Values of change in volume per atom and distance to the site's neighbours are given for 14 point defects in crystals that contain indium. All were calculated with PBE in Quantum ESPRESSO 7.5.

\begin{tabular}{lrrrr}
\hline
crystal & crystal structure & defect & change in volume (\%) & mean distance to neighbours (Å) \\
\hline
InHF2 & P4/mmm & Ti-doped, cell of 32 atoms & 1.604 & 1.860 \\
ScInCu2O4 & P-3m1 & 12.5\% Mg & 1.447 & 1.893 \\
Al3In2Sb5 & R3m & Pb-doped, cell of 30 atoms & 1.427 & 2.968 \\
AlIn2As3 & P3m1 & Ge-doped, cell of 24 atoms & 1.186 & 2.610 \\
In2SbP & P3m1 & Te-doped, cell of 36 atoms & 0.827 & 2.926 \\
Ti12AlIn3N4 & Im-3m & 25\% C & 0.810 & 2.109 \\
YScInN3 & Imm2 & 6.67\% C, −1\% biaxial strain in the (100) plane & 0.468 & 2.362 \\
InAs & zinc blende & 12.5\% Ge & 0.186 & 2.644 \\
In2AsP & C222 & Si-doped, +1\% biaxial strain in the (110) plane, cell of 32 atoms & -0.266 & 2.597 \\
CuInS2 & I-42d & Ni-doped, cell of 32 atoms & -0.386 & 2.256 \\
SrIn2 & P6\_3/mmc & Ca-doped, cell of 24 atoms & -1.096 & 3.618 \\
Sc5In2N7 & R-3m & 20\% Ti & -2.479 & 2.193 \\
In4Sb3P & P-43m & 12.5\% Zn & -3.444 & 2.636 \\
InCu3O2 & P2 & 12.5\% N & -6.426 & 1.838 \\
\hline
\end{tabular}

- InCu3O2 with 12.5% N has the smallest distance to the site's neighbours in the table, at 1.838 Å. The largest distance to the site's neighbours, 3.618 Å, is found for Ca-doped SrIn2.
- No clear relation between change in volume per atom and distance to the site's neighbours is seen in this table.
- Averaged over the 3 crystals that contain copper, the distance to the site's neighbours is 1.996 Å. Over the others it is 2.593 Å.
- ScInCu2O4 with 12.5% Mg and Pb-doped Al3In2Sb5 have nearly the same change in volume per atom (1.447 % and 1.427 %), but their distance to the site's neighbours differs clearly: 1.893 Å and 2.968 Å.